Below are 9 crystals that contain silicon with their effective electron mass and minimum direct gap. Every value comes from a PBE+D3 calculation in SIESTA. The geometries are those obtained by relaxing each crystal with PBE.

<table>
<tr><th>crystal</th><th>electron mass (mₑ)</th><th>minimum direct gap (eV)</th></tr>
<tr><td>Li8SiGeO8 (Amm2)</td><td>0.64</td><td>4.44</td></tr>
<tr><td>Si4GeSnN8 (Pm)</td><td>0.47</td><td>2.94</td></tr>
<tr><td>Si3Ge3N8 (Cc)</td><td>0.41</td><td>3.22</td></tr>
<tr><td>SiC (P6_3mc)</td><td>0.38</td><td>2.85</td></tr>
<tr><td>Si2Ge3SnN8 (Pm)</td><td>0.30</td><td>2.08</td></tr>
<tr><td>ZnAl6SiN8 (Pm)</td><td>0.29</td><td>3.90</td></tr>
<tr><td>SnSiO4 (P-42_1m)</td><td>0.26</td><td>1.53</td></tr>
<tr><td>Mg2SiSnN4 (I-4)</td><td>0.25</td><td>2.44</td></tr>
<tr><td>ZnSiS3 (R3c)</td><td>0.16</td><td>0.50</td></tr>
</table>

Li8SiGeO8 has the largest effective electron mass in the table, 0.64 mₑ, and ZnSiS3 has the smallest, at 0.16 mₑ. As a rule, though not without exceptions, a larger minimum direct gap goes with a larger effective electron mass in this table. Compare ZnAl6SiN8 with Si4GeSnN8: a larger minimum direct gap for ZnAl6SiN8 (3.90 eV against 2.94 eV) comes with a smaller effective electron mass (0.29 mₑ against 0.47 mₑ).